Calculated values of minimum direct gaps for crystals that contain oxygen

Calculations with RPBE in Elk 10.4.9 yield the minimum direct gaps for 7 crystals that contain oxygen. These values make up the table. A separate relaxation with PBE supplied the crystal structures. No calculation enters the mean atomic mass. It is derived from the formula of each crystal.

```
crystal,structure,mean atomic mass (u),minimum direct gap (eV)
Li2TaNbO6,R-3,38.37,3.0
Sr2PtSeO6,I4/m,54.53,0.2
SrTiO3,cubic perovskite,36.70,2.2
GeO2,rutile,34.88,1.3
HfO2,fluorite,70.16,3.9
BaTiO3,cubic perovskite,46.64,1.9
Cu2O,Pn-3m,47.70,0.5
```

At 3.9 eV, the minimum direct gap of HfO2 is the largest in the table. At the other end stands Sr2PtSeO6, with 0.2 eV. Sorting the crystals by mean atomic mass leaves their minimum direct gaps without a recognizable pattern.